Comparing distance to the site's neighbours and change in volume per atom across point defects in crystals that contain arsenic

The following table covers 10 point defects in crystals that contain arsenic. It shows their calculated distance to the site's neighbours and change in volume per atom, obtained with PBEsol in SIESTA 5.4.2.

| crystal | crystal structure | defect | mean distance to neighbours (Å) | change in volume (%) |
|---|---|---|---|---|
| In6SbAs5 | Pm | 16.7% Cd | 2.642 | -0.9 |
| Sr2AsH | P4/mmm | Ge-doped, −1% biaxial strain in the (001) plane, cell of 32 atoms | 3.224 | -0.8 |
| In5SbAs4 | R3m | 6.67% Mg | 2.621 | -0.5 |
| Al4In4Sb3As5 | Cm | 12.5% Si | 2.515 | 0.1 |
| GaIn2As2P | P3m1 | Ge-doped, cell of 24 atoms | 2.535 | 1.2 |
| GaInSbAs | Pmm2 | 25% Ge | 2.644 | 1.5 |
| CaAuAs | P6_3/mmc | 25% La | 3.257 | 1.7 |
| Mg2AsCl | P3m1 | 25% Se, −1.2% biaxial strain in the (0001) plane | 2.524 | 2.0 |
| InAs | zinc blende | Sr-doped, cell of 32 atoms | 2.933 | 2.4 |
| NiAs2 | Pnnm | 12.5% Al | 2.519 | 2.9 |

The change in volume per atom does not follow the distance to the site's neighbours in any obvious way. Neither one rises or falls with the other across the table. Compare Ge-doped GaIn2As2P with NiAs2 with 12.5% Al. With a distance to the site's neighbours of 2.535 Å and 2.519 Å, the two are close. With a change in volume per atom of 1.2 % and 2.9 %, they are not. Of the crystals in the table, 4 contain antimony. These have a mean change in volume per atom of 0.0 %. The other crystals have a mean of 1.6 %.